Crystals that contain hafnium: volume per atom and density

This brief covers 18 crystals that contain hafnium. The volume per atom and density in the table come from my PBEsol calculations in VASP.

```
crystal,structure,volume per atom (Å³),density (g/cm³)
ZrHfVO6,P3m1,10.022,7.67
HfTi2CN2,Imm2,10.286,8.46
HfNbRuN3,P3m1,10.365,11.07
HfTiTa2Nb2C6,P3m1,11.002,10.64
Hf5TiN6,P4/mmm,11.052,12.83
HfTi2TaO8,Imm2,11.260,7.17
HfTiV2O8,C222,11.577,5.45
HfCo2,cubic Laves,12.867,12.75
BaHfN2O8,P-3m1,13.159,4.96
HfSiGe2N4O2,P1,14.728,4.96
HfWSi,Pnma,16.204,13.34
ZrHf2PdSi4,Pm,16.523,8.38
ScHfSi,P6_3/mmc,17.952,7.76
Hf3Cu,Cu3Au type,18.614,13.36
Hf3As2,C2/m,18.964,12.00
CaHfF6,Fm-3m,19.003,3.63
HfWS4,Cmmm,19.963,6.80
Ba2HfVS6,P-3m1,22.304,5.19
```

I find the largest volume per atom for Ba2HfVS6 (22.304 Å³) and the smallest for ZrHfVO6 (10.022 Å³). In this table, the volume per atom and the density show no clear relation. For reference: density = (mean atomic mass in u) / (volume per atom in Å³) × 1.6605, in g/cm³. I cannot tell from these calculations whether all the crystals listed can be made. Some of them exist only on paper.